The table lists 14 films with (10-10) faces that contain sulfur with their surface energy and minimum direct gap. All values were calculated with r2SCAN in VASP.

```
crystal               crystal structure    film  surface energy (J/m²)  minimum direct gap (eV)
ZnS(10-10)                     wurtzite   9.8 Å                   0.50                    2.835
CdPbSeS(10-10)                   P6_3mc  10.7 Å                   0.21                    1.851
ZnPbSeS(10-10)                   P6_3mc  10.2 Å                   0.21                    1.597
Mg2SnS3(10-10)                    P-3m1   6.6 Å                   0.48                    2.731
MgPb3S4(10-10)                     R-3m   3.5 Å                   0.47                    0.464
HgS(10-10)                     wurtzite   3.6 Å                   0.17                    1.164
Zn2CdHg3Se3S3(10-10)               P31m  12.4 Å                   0.26                    1.329
ZnHgS2(10-10)                    P6_3mc   3.4 Å                   0.24                    1.700
Zr2HfS6(10-10)                    P-3m1   8.1 Å                   0.12                    1.610
MgS(10-10)                       P6_3mc   3.5 Å                   0.84                    1.584
Cd2SeS(10-10)                    P6_3mc   3.7 Å                   0.32                    2.071
KBiS2(10-10)                       R-3m   7.2 Å                   0.53                    0.320
BeS(10-10)                     wurtzite   8.9 Å                   0.62                    4.745
Mg3Se2S(10-10)                    P-3m1   9.8 Å                   1.11                    1.092
```

The minimum direct gap ranges from 0.320 eV for KBiS2(10-10) to 4.745 eV for BeS(10-10). The surface energy varies without a clear pattern when the crystals are compared by minimum direct gap. The minimum direct gap is almost equal for Zr2HfS6(10-10) (1.610 eV) and MgS(10-10) (1.584 eV). The surface energy is 0.12 J/m² for Zr2HfS6(10-10) and 0.84 J/m² for MgS(10-10).